### Table of formation energy, density and mean nearest-neighbour distance for crystals of space group P4mm that contain tin

This entry holds the formation energy, density and mean nearest-neighbour distance of 9 crystals of space group P4mm that contain tin, as calculated with r2SCAN in VASP. The mean atomic mass is fixed by the formula and is not an output of the calculations.

| crystal | mean atomic mass (u) | formation energy (eV/atom) | density (g/cm³) | mean nearest-neighbour distance (Å) |
|---|---|---|---|---|
| In5Ag2Sn | 113.57 | 0.034 | 8.0 | 3.07 |
| Ti2SnPbO6 | 51.76 | -2.544 | 6.5 | 1.97 |
| ZnSn2Pb3Te6 | 140.83 | -0.339 | 7.2 | 3.02 |
| CdSn2Pb2Te5 | 140.22 | -0.184 | 7.3 | 3.11 |
| In5Cu2Sn | 102.49 | 0.079 | 7.7 | 2.91 |
| InAg9AuSn | 116.78 | -0.018 | 10.7 | 2.92 |
| ZnSn2Pb2Te5 | 135.52 | -0.140 | 7.3 | 3.04 |
| ZnSn2Pb3Se6 | 116.52 | -0.520 | 7.0 | 2.78 |
| ZnSn2Pb3S6 | 93.06 | -0.537 | 6.2 | 2.64 |

Crystals with a higher formation energy tend to have a higher density as well, though not in every case. Compare In5Cu2Sn and InAg9AuSn: formation energy 0.079 eV/atom and -0.018 eV/atom, density 7.7 g/cm³ and 10.7 g/cm³. Here the crystal with the higher formation energy has the lower density, against the trend. The density is highest for InAg9AuSn, with 10.7 g/cm³, and lowest for ZnSn2Pb3S6, with 6.2 g/cm³.